The table below gives the density and mean nearest-neighbour distance of 14 elemental crystals. I calculated all values with CHGNet 0.3.0 in the chgnet package.

```
crystal,structure,density (g/cm³),mean nearest-neighbour distance (Å)
Sn,fcc,7.01,3.413
Nb,fcc,8.15,2.991
Gd,hcp,7.90,3.600
Hf,hcp,13.25,3.162
Ir,fcc,21.92,2.741
Ge,P6_3/mmc,5.05,2.491
Li,bcc,0.58,2.951
Re,hcp,20.51,2.756
Ag,fcc,9.96,2.941
Au,I4/mmm,17.98,2.879
Si,Cmcm,2.10,2.350
Si,I4_1/amd,3.04,2.493
La,fcc,6.11,3.765
Sn,I4_1/amd,6.54,3.157
```

Of the crystals in the table, Ir has the highest density (21.92 g/cm³) and Li the lowest (0.58 g/cm³). In this table, the mean nearest-neighbour distance and the density show no clear relation to each other. The mean nearest-neighbour distance does not separate Li and Ag (2.951 Å against 2.941 Å), but the density does, at 0.58 g/cm³ and 9.96 g/cm³.